## Table of calculated work function, mean nearest-neighbour distance and density of states near the Fermi level for films with (110) faces

For 10 films with (110) faces, the work function, mean nearest-neighbour distance and density of states near the Fermi level were calculated with PBE. The calculations were performed with CP2K, and the results are collected in the table.

| crystal | crystal structure | film | work function (eV) | mean nearest-neighbour distance (Å) | DOS within 0.2 eV of the Fermi level (states/eV per atom) |
|---|---|---|---|---|---|
| HfTiN2(110) | P4/mmm | 10.9 Å | 2.5 | 2.15 | 0.40 |
| SrAg2(110) | – | 8 Å, Ag at the surface | 3.2 | 2.96 | 0.48 |
| NbC(110) | zinc blende | 10.2 Å | 3.9 | 2.06 | 0.47 |
| Mo(110) | bcc | 11.1 Å | 3.9 | 2.67 | 0.82 |
| Ni3Sn4(110) | C2/m | 7.8 Å | 4.3 | 2.58 | 0.70 |
| TiTaRu2(110) | P4/mmm | 4.4 Å | 4.4 | 2.56 | 0.77 |
| NiRuSi2(110) | – | 8 Å, Ru at the surface | 4.8 | 2.44 | 0.56 |
| CoNi2RuSi4(110) | – | 8 Å, Co at the surface | 4.8 | 2.40 | 0.51 |
| Ta(110) | bcc | 7.0 Å | 5.0 | 2.81 | 1.35 |
| Pt(110) | fcc | 7.0 Å | 5.1 | 2.69 | 1.97 |

- The work function ranges from 2.5 eV for HfTiN2(110) to 5.1 eV for Pt(110).
- Where the density of states near the Fermi level is higher, the work function is mostly larger too.
- An exception to this trend is Mo(110): its density of states near the Fermi level is higher than that of CoNi2RuSi4(110) (0.82 states/eV per atom vs 0.51 states/eV per atom), yet its work function is smaller (3.9 eV vs 4.8 eV).